### Films with (100) faces that contain tellurium: band gap, surface energy and electron affinity

This table covers band gap, surface energy and electron affinity for 10 films with (100) faces that contain tellurium. The numbers come from calculations. They were run in Quantum ESPRESSO 7.5 with PBE.

| crystal | crystal structure | film | band gap (eV) | surface energy (J/m²) | electron affinity (eV) |
|---|---|---|---|---|---|
| Te5Se(100) | P2 | 17.4 Å | 0.4 | 0.4 | 4.601 |
| AgInTe2(100) | P-42_1m | 3.7 Å | 0.5 | 0.2 | 4.460 |
| B2Te5(100) | I4/m | 12.0 Å | 0.6 | 0.2 | 4.444 |
| InTe(100) | I4/mcm | 8.6 Å | 0.7 | 0.1 | 4.423 |
| HgWTeO6(100) | P-42_1m | 5.3 Å | 3.0 | 0.2 | 4.342 |
| ZnHg4Te5(100) | I-4m2 | 9.3 Å | 0.7 | 0.1 | 4.320 |
| Pb5Te4Se(100) | C2/m | 19.8 Å | 0.8 | 0.3 | 4.023 |
| CsLiTeO4(100) | I-4 | 12.1 Å | 2.7 | 0.2 | 3.886 |
| MgCd4Te5(100) | Imm2 | 4.7 Å | 2.1 | 0.2 | 3.427 |
| Ba4In2Te2S5(100) | P4/mbm | 8.5 Å | 2.0 | 0.4 | 2.864 |

The band gap and the electron affinity tend to move in opposite directions. A larger band gap usually comes with a smaller electron affinity. An exception is HgWTeO6(100) compared with Ba4In2Te2S5(100). Its band gap is larger: 3.0 eV versus 2.0 eV. Its electron affinity is larger: 4.342 eV versus 2.864 eV.